## Minimum direct gap and effective electron mass for crystals that contain sulfur

The table lists the minimum direct gap and effective electron mass of 12 crystals that contain sulfur, calculated with PBEsol in CP2K. Geometries come from a prior relaxation with r2SCAN. Unlike the other columns, the mean atomic mass comes from the formula alone.

```
crystal    structure  minimum direct gap (eV)  mean atomic mass (u)  electron mass (mₑ)
Zn3HgS4         P3m1                     0.72                    66               0.115
Bi4S3O3         P2/m                     0.44                    98               0.255
NaAgH2S2          Pm                     1.51                    33               0.263
Hf2SN2         P-3m1                     1.91                    83               0.432
Ag2SO4          Fddd                     1.33                    45               0.460
NaLiH2S2          Pm                     3.17                    16               0.464
BaSO4           Cmcm                     5.70                    39               0.493
Na2SO4          Fddd                     5.19                    20               0.527
ZnPb3SeS3         Pm                     1.46                   108               0.582
CdHg5S6           P1                     1.24                   109               0.593
Na4SeSO8        F222                     3.84                    24               0.638
ScInB2S6         R-3                     1.54                    37               0.781
```

Of these crystals, BaSO4 has the largest minimum direct gap, at 5.70 eV, and Bi4S3O3 the smallest minimum direct gap, at 0.44 eV. A larger minimum direct gap tends to go with a lower mean atomic mass. BaSO4 is an exception: its minimum direct gap is larger than that of NaLiH2S2 (5.70 eV against 3.17 eV), yet its mean atomic mass is higher (39 u against 16 u).